Below are 7 point defects in crystals that contain magnesium with their maximum shift of a host atom and defect formation energy. All values were calculated with SevenNet-l3i5 using SevenNet.

\begin{tabular}{lrrrr}
\hline
crystal & crystal structure & defect & max. shift of a host atom (Å) & defect formation energy (eV) \\
\hline
MgZnSiO4 & I2\_12\_12\_1 & Si vacancy, cell of 27 atoms & 0.617 & 14.22 \\
Mg3Zn2O5 & C2/m & O vacancy (next to 3 Mg and 3 Zn), cell of 29 atoms & 0.252 & 5.02 \\
Mg2BiO4 & spinel & Bi-on-Mg antisite, cell of 28 atoms & 0.163 & 3.26 \\
LuMg6Sc & P-6m2 & Mg vacancy (site 1 of 2), cell of 23 atoms & 0.099 & 1.15 \\
MgSnSb2 & R3m & Cu interstitial, cell of 29 atoms & 2.992 & 0.33 \\
MgH4Cl2O2 & C2/m & Li interstitial, cell of 37 atoms & 1.149 & -1.09 \\
LiMgN & Imm2 & F interstitial, −2.4\% biaxial strain in the (110) plane, cell of 25 atoms & 0.100 & -1.87 \\
\hline
\end{tabular}

Of all entries, the Si vacancy in MgZnSiO4 has the highest defect formation energy, at 14.22 eV, and the F interstitial in LiMgN the lowest, at -1.87 eV. Here defect formation energy and maximum shift of a host atom vary without a clear connection. Mean defect formation energy: 5.35 eV for the 4 crystals that contain oxygen, -0.13 eV for the rest. The defects are neutral, and their energies refer to atoms exchanged with the pure elements.